**Table of minimum direct gaps for crystals that contain indium**

The calculations used WC as implemented in FLEUR MaX-R8.1. They were carried out for 10 crystals that contain indium. The table gives the resulting minimum direct gaps. Before these calculations, all structures were relaxed with PBE. Mean atomic masses come from the formulas alone. No calculation was needed for them.

\begin{tabular}{lrrr}
\hline
crystal & structure & mean atomic mass (u) & minimum direct gap (eV) \\
\hline
Sc2AlInN4 & P3m1 & 36 & 1.59 \\
Al2GaInN4 & P3m1 & 37 & 1.01 \\
LiInO2 & I4\_1/amd & 38 & 2.26 \\
InGaZnO4 & R3m & 45 & 1.02 \\
AlGa3In2N6 & Pm & 46 & 0.51 \\
YGa4InN6 & Cm & 47 & 1.29 \\
YAlIn2N4 & P3m1 & 50 & 0.68 \\
GaInP2 & P-4m2 & 62 & 0.64 \\
NbInPb2O6 & P4/mmm & 72 & 1.73 \\
InBiO3 & Pnma & 74 & 2.36 \\
\hline
\end{tabular}

Sorted by minimum direct gap, the table starts with AlGa3In2N6 at 0.51 eV. It ends with InBiO3 at 2.36 eV. Sorting the crystals by minimum direct gap does not put them in any clear order of mean atomic mass. Taken together, the 4 crystals that contain oxygen average 1.84 eV in minimum direct gap. The remaining crystals average 0.95 eV.